## Comparing volume per atom and band gap among crystals with the zinc-blende structure

The table below lists the calculated volume per atom and band gap of 11 crystals with the zinc-blende structure, obtained with revPBE in SIESTA.

```
crystal  volume per atom (Å³)  band gap (eV)
SiGe                   22.863            0.8
AgCl                   28.630            1.7
CuCl                   20.909            0.9
TiN                    12.339            0.0
AlSb                   30.926            1.3
GeSn                   31.353            0.0
BeSe                   17.453            3.2
AlP                    21.195            1.7
InP                    27.304            0.4
NiAs                   19.087            0.0
BP                     12.068            1.4
```

Within this table, the band gap and the volume per atom show no clear relation to each other. The largest volume per atom in the table belongs to GeSn (31.353 Å³), and the smallest to BP (12.068 Å³).

As a rule, volumes from revPBE come out a little larger than measured, which makes the densities a little too low.